Minimum direct gaps of crystals of three elements

We calculated the minimum direct gaps of 8 crystals of three elements. The method was HSE06. The calculations ran in the unnamed code. Before these calculations, all structures were relaxed with PBEsol. Note the difference between the columns. The mean atomic mass follows from the formula, not from the calculations.

```
crystal,structure,mean atomic mass (u),minimum direct gap (eV)
MgZn3O4,P4/mmm,35.56,4.3
Ca2TeSe,P-6m2,71.68,2.8
V2CdO6,C2/m,34.48,4.1
Sc2Cl3F3,P-6m2,31.66,3.8
TiSiO4,P-3m1,23.32,4.9
Al3Sb2P,P3m1,59.24,1.0
In5Sb2P3,I-4m2,91.05,0.5
GeSn2N4,P2_1/m,52.30,1.9
```

The minimum direct gap ranges from 0.5 eV for In5Sb2P3 to 4.9 eV for TiSiO4. Crystals with a larger minimum direct gap mostly have a lower mean atomic mass. Compare MgZn3O4 with Sc2Cl3F3. MgZn3O4 has a minimum direct gap of 4.3 eV, Sc2Cl3F3 one of 3.8 eV. Still, MgZn3O4 has a higher mean atomic mass, with 35.56 u against 31.66 u.